The table below lists the Fermi velocity and mean nearest-neighbour distance of 17 crystals of space group R-3m, all calculated at the PBE level with CP2K 2026.2.

| crystal | mean Fermi velocity (×10⁵ m/s) | mean nearest-neighbour distance (Å) |
|---|---|---|
| NbVC2 | 4.73 | 2.1435 |
| TiTaC2 | 6.71 | 2.1979 |
| ZrMoC2 | 4.99 | 2.2429 |
| Ti2SiC | 3.96 | 2.2698 |
| ZrNbC2 | 6.35 | 2.2741 |
| Zr2CN | 8.13 | 2.3306 |
| Nb2AlC | 4.14 | 2.3723 |
| TiWSi2 | 4.02 | 2.5171 |
| TiTaSi2 | 4.12 | 2.5459 |
| ZrMoSi2 | 3.29 | 2.5559 |
| NaTiS2 | 2.93 | 2.5704 |
| ZrMoGe2 | 3.04 | 2.6283 |
| MgSiAs2 | 6.37 | 2.6342 |
| PtRu3 | 4.96 | 2.6754 |
| TiMo | 4.08 | 2.6880 |
| TaMo | 5.62 | 2.7578 |
| NbW | 4.87 | 2.8099 |

As far as these crystals are concerned, the mean nearest-neighbour distance and the Fermi velocity seem to vary independently. At 8.13 ×10⁵ m/s, the Fermi velocity of Zr2CN is the highest in the table, whereas that of NaTiS2, at 2.93 ×10⁵ m/s, is the lowest.